Comparing crystals of two elements by minimum direct gap, volume per atom and density

The following table holds results for 13 crystals of two elements, namely their minimum direct gap, volume per atom and density. These were computed with GAM in VASP. The mean atomic mass is taken from the formula of each crystal and does not come from the calculations.

| crystal | structure | minimum direct gap (eV) | mean atomic mass (u) | volume per atom (Å³) | density (g/cm³) |
|---|---|---|---|---|---|
| BeTe | zinc blende | 3.237 | 68.31 | 23.6 | 4.81 |
| Sc2Se3 | C2/m | 1.020 | 65.37 | 25.7 | 4.23 |
| WO3 | P4/nmm | 0.613 | 57.96 | 14.7 | 6.57 |
| SbO2 | C2/c | 2.207 | 51.25 | 13.5 | 6.31 |
| SnO2 | I-42d | 2.342 | 50.24 | 23.4 | 3.57 |
| Y2O3 | P-3m1 | 4.343 | 45.16 | 14.0 | 5.35 |
| YP5 | P2_1/m | 1.101 | 40.63 | 20.6 | 3.28 |
| Sc2S3 | C2/m | 1.567 | 37.22 | 21.9 | 2.83 |
| GeO2 | I-42d | 3.904 | 34.88 | 16.7 | 3.47 |
| Sc2O3 | C2/m | 3.930 | 27.58 | 12.5 | 3.67 |
| SiO2 | P3_221 | 6.073 | 20.03 | 13.0 | 2.55 |
| MgO2 | Pa-3 | 4.258 | 18.77 | 9.8 | 3.19 |
| CO2 | I-42d | 8.459 | 14.67 | 7.7 | 3.16 |

The volume per atom mostly follows the mean atomic mass, so that a higher mean atomic mass tends to come with a larger volume per atom. Sc2S3 and SbO2 are one counterexample. The mean atomic mass of SbO2 (51.25 u) is higher than that of Sc2S3 (37.22 u), but the volume per atom of SbO2 (13.5 Å³) is smaller than that of Sc2S3 (21.9 Å³). If only the 9 crystals that contain oxygen are considered, the mean volume per atom is 13.9 Å³. The remaining crystals give a mean of 22.9 Å³.